Calculations with HSE06@PBE in GPAW 26.7.0 gave the minimum direct gap, electron affinity and ionisation energy of 9 films with (001) faces that contain oxygen shown in the table. Before the property calculations, each structure was relaxed with PBE.

```
crystal	crystal structure	film	minimum direct gap (eV)	electron affinity (eV)	ionisation energy (eV)
SrO(001)	rock salt	13.0 Å	3.810	1.0	4.9
MgZnO2(001)	I4_1/amd	6.5 Å	4.093	3.1	5.9
HfO2(001)	rutile	9.7 Å	5.525	1.8	7.3
SnO2(001)	Pbcn	7.9 Å	1.925	6.7	8.6
Al2O3(001)	C2/m	11.0 Å	4.522	3.4	7.9
SiO2(001)	rutile	16.2 Å	4.401	3.7	8.1
MgO(001)	rock salt	12.8 Å	5.123	1.4	6.5
AlBiO3(001)	C2/m	13.5 Å	2.900	3.4	6.2
HfSiO4(001)	P2_1/c	10.0 Å	5.056	2.1	7.2
```

Ionisation energy and electron affinity tend to rise together across the table. The tendency does not hold for HfO2(001) compared with AlBiO3(001). Although HfO2(001) has the higher ionisation energy (7.3 eV, against 6.2 eV for AlBiO3(001)), its electron affinity of 1.8 eV is smaller than the 3.4 eV of AlBiO3(001). Another case: MgO(001) has a higher ionisation energy than MgZnO2(001) (6.5 eV vs. 5.9 eV), while the electron affinity of MgO(001) (1.4 eV) is smaller than that of MgZnO2(001) (3.1 eV). Electron affinity ranges from 1.0 eV for SrO(001) to 6.7 eV for SnO2(001).